The table below lists the substitution energy and density of states near the Fermi level of 9 point defects in crystals that contain selenium, all calculated with PBE+D3(BJ) in GPAW.

| crystal | crystal structure | defect | substitution energy (eV) | DOS within 0.4 eV of the Fermi level (states/eV per atom) |
|---|---|---|---|---|
| ZrSnSe4 | P2/m | Nb-doped, cell of 24 atoms | −1.5 | 0.26 |
| Hf2TeSe3 | P3m1 | Cl-doped, cell of 24 atoms | −0.8 | 0.47 |
| TaMoSe2S2 | P3m1 | Sc-doped, cell of 24 atoms | −0.5 | 0.27 |
| TiMoSe4 | P-6m2 | Sc-doped, cell of 24 atoms | −0.2 | 0.56 |
| TaSnSe4 | P2/m | Ga-doped, cell of 24 atoms | 0.0 | 0.33 |
| Pt3Se5S | P3m1 | P-doped, cell of 36 atoms | 0.2 | 0.24 |
| ZrTiSe4 | P2/m | La-doped, +2.4% biaxial strain in the (100) plane, cell of 24 atoms | 0.3 | 0.23 |
| ZrTeSe | P-3m1 | N-doped, cell of 24 atoms | 0.4 | 0.27 |
| TiSnSe4 | P2/m | P-doped, cell of 24 atoms | 1.3 | 0.33 |

The table spans substitution energy values from −1.5 eV for Nb-doped ZrSnSe4 up to 1.3 eV for P-doped TiSnSe4. No clear pattern connects density of states near the Fermi level with substitution energy across the table. The 3 crystals that contain titanium have a mean substitution energy of 0.5 eV. The rest average −0.4 eV.